Calculated density and lattice parameter a are given below for 10 crystals of the CdI2 type. All values were obtained with PET-OMAD-S using UPET.

| crystal | density (g/cm³) | a (Å) |
|---|---|---|
| BaPb2 | 8.38 | 4.9674 |
| NbW2 | 15.71 | 4.5109 |
| RhTe2 | 8.51 | 3.9318 |
| LiSi2 | 2.00 | 3.8242 |
| NbTe2 | 7.51 | 3.6639 |
| Zr2C | 6.36 | 3.2955 |
| Ti2C | 4.58 | 3.0364 |
| Ag2H | 9.98 | 2.9330 |
| Ag2Au | 13.68 | 2.8653 |
| Cu2Au | 13.19 | 2.7409 |

Of the crystals listed, BaPb2 has the largest lattice parameter a (4.9674 Å) and Cu2Au the smallest (2.7409 Å). No clear trend links the density to the lattice parameter a among these crystals.